## Calculated mean nearest-neighbour distance, band gap, effective electron mass and density of crystals that contain oxygen

This table collects calculated mean nearest-neighbour distance, band gap, effective electron mass and density for 9 crystals that contain oxygen, obtained with r2SCAN+D3(BJ) as implemented in GPAW.

| crystal | structure | mean nearest-neighbour distance (Å) | band gap (eV) | electron mass (mₑ) | density (g/cm³) |
|---|---|---|---|---|---|
| Ga2O3 | R-3c | 1.943 | 3.41 | 0.24 | 6.38 |
| MgHfO3 | P4mm | 2.014 | 2.61 | 0.42 | 6.13 |
| SnO | Pmn2_1 | 2.110 | 1.66 | 0.35 | 5.78 |
| SeO2 | Aea2 | 1.631 | 1.62 | 1.31 | 3.84 |
| In2O3 | R-3c | 2.125 | 1.86 | 0.19 | 7.28 |
| AlGaO3 | R3m | 1.861 | 2.48 | 0.33 | 4.63 |
| HgO | P3_221 | 2.059 | 1.43 | 2.00 | 11.16 |
| SnO2 | Fd-3m | 1.903 | 2.63 | 0.30 | 2.95 |
| CaPbO2 | P-6m2 | 2.458 | 1.78 | 0.98 | 7.49 |

There is a tendency for the mean nearest-neighbour distance to be larger where the density is higher. One case against the tendency: Ga2O3, with a higher density than SnO (6.38 g/cm³ against 5.78 g/cm³), has a mean nearest-neighbour distance of 1.943 Å, which is smaller than the 2.110 Å of SnO. The density ranges from 2.95 g/cm³ for SnO2 to 11.16 g/cm³ for HgO.